## Crystals that contain phosphorus: density, minimum direct gap and volume per atom

The density, minimum direct gap and volume per atom of 6 crystals that contain phosphorus are shown below. They were computed with VASP at the r2SCAN+D4 level.

| crystal | structure | density (g/cm³) | minimum direct gap (eV) | volume per atom (Å³) |
|---|---|---|---|---|
| InP | wurtzite | 4.75 | 1.168 | 25.477 |
| Al4As3P | Amm2 | 3.43 | 1.746 | 22.034 |
| Ga2AsP | P3m1 | 4.80 | 1.293 | 21.214 |
| MgSiP2 | Pna2_1 | 2.29 | 2.265 | 20.687 |
| GaBP2 | P-4m2 | 3.82 | 0.971 | 15.483 |
| BP | zinc blende | 3.01 | 3.663 | 11.513 |

Most crystals with a higher density show a smaller minimum direct gap. Compare Ga2AsP and GaBP2. The density is 4.80 g/cm³ for Ga2AsP and 3.82 g/cm³ for GaBP2. The minimum direct gap is 1.293 eV for Ga2AsP and 0.971 eV for GaBP2. So Ga2AsP has the higher density but the larger minimum direct gap. The minimum direct gap ranges from 0.971 eV for GaBP2 to 3.663 eV for BP.